### The density and volume per atom of crystals of space group I4/mmm that contain selenium

The table lists 13 crystals of space group I4/mmm that contain selenium with their density and volume per atom. All values were calculated with PBE in the unnamed plane-wave code.

<table>
<tr><th>crystal</th><th>density (g/cm³)</th><th>volume per atom (Å³)</th></tr>
<tr><td>Cd3TeSe2</td><td>5.3</td><td>32.4</td></tr>
<tr><td>Se</td><td>4.0</td><td>32.4</td></tr>
<tr><td>Sc2Si2Se</td><td>2.3</td><td>32.4</td></tr>
<tr><td>Pb5Te2Se3</td><td>7.9</td><td>32.3</td></tr>
<tr><td>Pb4TeSe3</td><td>7.9</td><td>31.5</td></tr>
<tr><td>Bi2Se3</td><td>7.0</td><td>30.9</td></tr>
<tr><td>Sn3PbSe4</td><td>6.4</td><td>28.4</td></tr>
<tr><td>Sc4GeSe</td><td>3.2</td><td>28.3</td></tr>
<tr><td>NbSnSe4</td><td>5.4</td><td>27.3</td></tr>
<tr><td>Sn2SeS3</td><td>4.2</td><td>27.0</td></tr>
<tr><td>Sn3SeS2</td><td>5.3</td><td>26.0</td></tr>
<tr><td>Sn4SeS3</td><td>5.2</td><td>25.8</td></tr>
<tr><td>Be3Se</td><td>3.5</td><td>12.6</td></tr>
</table>

Of the crystals in the table, 3 contain tellurium. They average 32.1 Å³ in volume per atom. The remaining crystals average 27.1 Å³. The data give no clear trend between the density and the volume per atom. The mean atomic mass in u, divided by the volume per atom in Å³, gives the density after multiplication by 1.6605. The unit is then g/cm³.